For 15 crystals that contain aluminium, the mean nearest-neighbour distance and maximum atomic spin moment given below were calculated at the PBEsol level using the unnamed code.

```
crystal              mean nearest-neighbour distance (Å)  max. spin moment of an atom (μB)
TiAl5 (R32)                                       2.7504                               0.2
Ti3Cr3Al2C4 (P-3m1)                               2.1192                               0.2
EuZn2AlPt (Imm2)                                  2.6368                               6.6
MnAlCdAgO4 (I-4)                                  1.9287                               4.0
Eu2Al5GaPt2 (Amm2)                                2.6086                               6.6
MnAlBi2O6 (R3)                                    2.0035                               3.2
Ti2Al3Co3 (R3m)                                   2.5676                               1.9
Ti2Al3Co (Pmm2)                                   2.6257                               0.3
AlCoNiCu (I-4m2)                                  2.4963                               0.7
TiTaAl3Co6Ni (Pmm2)                               2.4615                               1.4
Ti2AlGaO6 (R3)                                    1.9188                               0.7
AlFe2Mo (Heusler)                                 2.5033                               0.4
Mn3AlC (Pm-3m)                                    2.0345                               1.1
TbAl4 (Imma)                                      2.7575                               5.9
AlCo2Cu (C2/c)                                    2.4613                               1.1
```

Averaged over the 6 crystals that contain titanium, the maximum atomic spin moment is 0.8 μB. For the remaining crystals the mean is 3.3 μB. No clear relation between maximum atomic spin moment and mean nearest-neighbour distance is evident in this table.